# Calculated density, Drude plasma energy and mean nearest-neighbour distance for crystals of three elements

Listed here are 13 crystals of three elements together with their density, Drude plasma energy and mean nearest-neighbour distance. The values were computed with PBEsol in VASP 6.6.1. The mean atomic mass in the table is not a result of the calculations. It follows directly from the chemical formula.

| crystal | density (g/cm³) | Drude plasma energy (eV) | mean atomic mass (u) | mean nearest-neighbour distance (Å) |
|---|---|---|---|---|
| CaPtO2 (R-3m) | 7.5 | 4.17 | 67 | 1.99 |
| ZrSi2N3 (P-3m1) | 5.7 | 5.92 | 32 | 2.00 |
| TiMoC (I4_1md) | 6.8 | 3.01 | 52 | 2.03 |
| CoNi2Cu (P3m1) | 9.4 | 5.84 | 60 | 2.44 |
| Co2SiGe (P4/mmm) | 8.1 | 5.06 | 55 | 2.44 |
| Al3Fe2Ni (P-3m1) | 6.1 | 4.04 | 42 | 2.45 |
| CoCu2Ag (R3m) | 9.7 | 6.62 | 73 | 2.53 |
| InNiCu (I4mm) | 9.5 | 6.89 | 79 | 2.57 |
| SrCu2As2 (I4/mmm) | 6.5 | 4.04 | 73 | 2.61 |
| La2HC (R-3m) | 6.4 | 3.58 | 73 | 2.63 |
| InCuAu2 (P3m1) | 14.0 | 6.53 | 143 | 2.71 |
| TaW2Mo3 (P4/mmm) | 14.7 | 7.28 | 139 | 2.73 |
| ZrGeSb (P4/nmm) | 7.7 | 4.37 | 95 | 2.83 |

Among these crystals the Drude plasma energy is highest for TaW2Mo3 (7.28 eV) and lowest for TiMoC (3.01 eV). As a tendency, the crystals whose Drude plasma energy is higher also show a higher density.

Against the tendency, ZrSi2N3 shows a higher Drude plasma energy than CaPtO2 (5.92 eV against 4.17 eV) together with a lower density (5.7 g/cm³ against 7.5 g/cm³). Although ZrSi2N3 and CoNi2Cu are close in Drude plasma energy, at 5.92 eV and 5.84 eV, their density is 5.7 g/cm³ and 9.4 g/cm³ respectively.